The table below lists Debye temperature, shear modulus and refractive index for 6 crystals of space group Immm, calculated with PBEsol in the unnamed code.

```
crystal      elastic Debye temperature (K)  shear modulus (GPa)  long-wavelength refractive index
MgZn3F8                              436.2                38.94                              1.56
KAg2Cl3                              147.2                 6.68                              2.03
Li4AgBr2Cl3                          270.0                16.60                              1.92
Hf3TiO8                              513.4               102.67                              2.34
SrCa2O3                              355.4                26.91                              1.97
Mg3ZnF8                              533.0                46.18                              1.47
```

In general, the Debye temperature is higher where the shear modulus is higher. One departure from this concerns Hf3TiO8 and Mg3ZnF8. Although the shear modulus of Hf3TiO8 is higher, at 102.67 GPa against 46.18 GPa, its Debye temperature is lower, at 513.4 K against 533.0 K. The shear modulus ranges from 6.68 GPa for KAg2Cl3 to 102.67 GPa for Hf3TiO8.